Using revTPSS within VASP 6.6.1, we calculated the band gap and effective hole mass of 6 crystals of space group P4/mmm. The results are collected in the table. The geometries used here were obtained from an earlier relaxation with r2SCAN. Values of the mean atomic mass follow from the formula of each crystal and are not calculation results.

| crystal | mean atomic mass (u) | band gap (eV) | hole mass (mₑ) |
|---|---|---|---|
| CsSnI2Cl | 108.2 | 0.4 | 0.1 |
| CsSnICl2 | 89.9 | 0.5 | 0.1 |
| SrMgSe2 | 67.5 | 1.2 | 0.3 |
| Ba2ScNbO6 | 50.9 | 0.5 | 1.6 |
| CaMgS2 | 32.1 | 2.4 | 0.5 |
| NaLaSi2O6 | 31.4 | 3.4 | 1.1 |

The band gap generally runs counter to the mean atomic mass, being smaller in crystals whose mean atomic mass is higher. This tendency is not without exceptions. Although SrMgSe2 has the higher mean atomic mass (67.5 u against 50.9 u for Ba2ScNbO6), its band gap of 1.2 eV is larger than that of Ba2ScNbO6, 0.5 eV.